**Calculated outward shift of the neighbours and maximum shift of a host atom for point defects in crystals that contain germanium**

The table gives calculated outward shift of the neighbours and maximum shift of a host atom for 8 point defects in crystals that contain germanium. The calculations were done in UPET 0.3.1 at the PET-OMat-S level.

```
crystal    crystal structure                                             defect  mean outward shift of neighbours (Å)  max. shift of a host atom (Å)
Ge3Sn                   P3m1        Ge vacancy (next to 4 Ge), cell of 35 atoms                                -0.605                          2.172
HfGeO4                I4_1/a                        O vacancy, cell of 23 atoms                                -0.336                          0.338
GeSnS4                     –                 S vacancy, sheet, cell of 23 atoms                                -0.175                          0.360
YCo2Ge2               I4/mmm                Co-on-Ge antisite, cell of 25 atoms                                -0.097                          0.105
GeSn3O8                 Immm  Ge-on-Sn antisite (site 2 of 2), cell of 24 atoms                                -0.095                          0.108
WSiGe                   I4mm                Ge-on-Si antisite, cell of 27 atoms                                 0.021                          0.025
Si5GeN8                 R-3m         N vacancy (next to 4 Si), cell of 27 atoms                                 0.030                          0.052
Zn2GeSnO6                 R3  Sn-on-Zn antisite (site 2 of 2), cell of 40 atoms                                 0.226                          0.237
```

Crystals with a larger maximum shift of a host atom mostly have a smaller outward shift of the neighbours. The Sn-on-Zn antisite in Zn2GeSnO6 and the Co-on-Ge antisite in YCo2Ge2 depart from this pattern. The maximum shift of a host atom is larger for the Sn-on-Zn antisite in Zn2GeSnO6 (0.237 Å) than for the Co-on-Ge antisite in YCo2Ge2 (0.105 Å), yet the outward shift of the neighbours of the Sn-on-Zn antisite in Zn2GeSnO6, at 0.226 Å, is larger than the -0.097 Å found for the Co-on-Ge antisite in YCo2Ge2.